Computed mean nearest-neighbour distance and formation energy for a set of crystals that contain copper

Here we compare 14 crystals that contain copper in terms of their mean nearest-neighbour distance and formation energy. The values were computed with r2SCAN, using VASP. The mean atomic mass is not a result of the calculations. It follows directly from the chemical formula.

```
crystal        structure  mean nearest-neighbour distance (Å)  mean atomic mass (u)  formation energy (eV/atom)
ZnCuO2              P3m1                               1.9428                 40.23                     -1.0753
CuCl         zinc blende                               2.3200                 49.50                     -0.5483
In2CuAuS4            I-4                               2.3792                 77.30                     -0.5223
TiCu4GeSe6            Cm                               2.3896                 70.71                     -0.4912
GaCuHg2Se3S           Cc                               2.4170                100.43                     -0.4055
AlCuRu              Imma                               2.4813                 63.87                     -0.1678
Al4CuIr             Pmmn                               2.5058                 60.62                     -0.5009
TiNbCu6             Pmm2                               2.5232                 65.26                     -0.0031
Nb4Cu3            P6/mmm                               2.5630                 80.32                      0.0209
TiCu2               Cmcm                               2.5637                 58.32                     -0.1051
CuRh2Te4          spinel                               2.5954                111.40                     -0.4112
Ni3Cu2PdSn2        Pn-3m                               2.6108                 80.88                     -0.1399
TiCu             WC type                               2.6971                 55.71                      0.1520
CuAg2Sn             P3m1                               2.7404                 99.50                      0.2239
```

The formation energy is highest for CuAg2Sn (0.2239 eV/atom) and lowest for ZnCuO2 (-1.0753 eV/atom). As a rule, crystals with a higher formation energy also tend to have a larger mean nearest-neighbour distance, though the tendency is not strict. The tendency breaks down for TiNbCu6 and CuRh2Te4: TiNbCu6 has the higher formation energy of the two (-0.0031 eV/atom against -0.4112 eV/atom), yet its mean nearest-neighbour distance (2.5232 Å) is smaller than that of CuRh2Te4 (2.5954 Å). The same kind of deviation appears for Nb4Cu3 relative to Ni3Cu2PdSn2. Here Nb4Cu3 has the higher formation energy, 0.0209 eV/atom against -0.1399 eV/atom, and yet a mean nearest-neighbour distance of 2.5630 Å, which is smaller than the value of 2.6108 Å for Ni3Cu2PdSn2.